## Results for crystals that contain boron: formation energy, mean nearest-neighbour distance and density

This table gives calculated values, not measured ones: the formation energy, mean nearest-neighbour distance and density of 11 crystals that contain boron, obtained with SevenNet-0+D3(BJ) in SevenNet 0.13.0.

<table>
<tr><th>crystal</th><th>formation energy (eV/atom)</th><th>mean nearest-neighbour distance (Å)</th><th>density (g/cm³)</th></tr>
<tr><td>In6BSb7 (R3)</td><td>0.085</td><td>2.62</td><td>5.802</td></tr>
<tr><td>AuBS2 (I-42d)</td><td>-0.247</td><td>2.06</td><td>7.316</td></tr>
<tr><td>Ga2BP3 (Pm)</td><td>-0.266</td><td>2.13</td><td>4.017</td></tr>
<tr><td>BPS4 (I-4)</td><td>-0.426</td><td>1.95</td><td>2.577</td></tr>
<tr><td>SrB6 (Pm-3m)</td><td>-0.506</td><td>1.88</td><td>3.497</td></tr>
<tr><td>LiBS2 (I-42d)</td><td>-0.932</td><td>2.05</td><td>2.329</td></tr>
<tr><td>BAsO4 (I-4)</td><td>-1.725</td><td>1.52</td><td>3.555</td></tr>
<tr><td>GaBP2O8 (P-4)</td><td>-2.235</td><td>1.54</td><td>3.040</td></tr>
<tr><td>AgBF4 (Cmcm)</td><td>-2.245</td><td>1.60</td><td>3.927</td></tr>
<tr><td>NaBF4 (Cmcm)</td><td>-2.946</td><td>1.56</td><td>2.542</td></tr>
<tr><td>MgB2F8 (P-3m1)</td><td>-3.029</td><td>1.46</td><td>2.551</td></tr>
</table>

The formation energy ranges from -3.029 eV/atom for MgB2F8 to 0.085 eV/atom for In6BSb7. Where the formation energy is higher, the mean nearest-neighbour distance is mostly larger too. The tendency does not hold between BAsO4 and AgBF4: the formation energy is -1.725 eV/atom for BAsO4 and -2.245 eV/atom for AgBF4, but the mean nearest-neighbour distance is 1.52 Å for BAsO4 and 1.60 Å for AgBF4, so BAsO4 has the smaller mean nearest-neighbour distance. The 3 crystals that contain fluorine have a mean formation energy of -2.740 eV/atom, the others a mean of -0.781 eV/atom.